### Computed work function and density of states near the Fermi level, films with (001) faces

The table below gives calculated work function and density of states near the Fermi level for 14 films with (001) faces, obtained with PBEsol as implemented in Quantum ESPRESSO.

```
crystal,crystal structure,film,work function (eV),DOS within 0.2 eV of the Fermi level (states/eV per atom)
Ti3CN2(001),I4/mmm,19.1 Å,3.0,0.343
Ti4VN5(001),Immm,14.8 Å,3.2,0.463
ScSe(001),rock salt,16.2 Å,3.3,0.645
Ta3In(001),–,"13 Å, In at the surface",3.8,0.740
TiSiGe(001),C2/c,8.6 Å,3.9,0.813
In(001),I4/mmm,9.0 Å,4.0,0.491
PbBi(001),rock salt,16.0 Å,4.3,0.739
CoNiSiGe(001),P2_1/m,5.8 Å,4.5,0.566
Cu2Pd3(001),–,"10 Å, Cu at the surface",4.6,1.187
Cu(001),fcc,19.6 Å,4.7,0.326
RuWMo(001),–,"13 Å, Ru at the surface",4.7,1.155
AlGa2As3(001),–,"8 Å, Ga at the surface",4.9,0.444
VW2(001),–,"13 Å, W at the surface",4.9,0.692
Ni3PtSi4(001),–,"9 Å, Pt at the surface",4.9,0.321
```

Across these entries, density of states near the Fermi level does not follow work function in any obvious way. Averaged over the 3 entries that contain titanium, the work function is 3.4 eV, compared with 4.4 eV for the rest.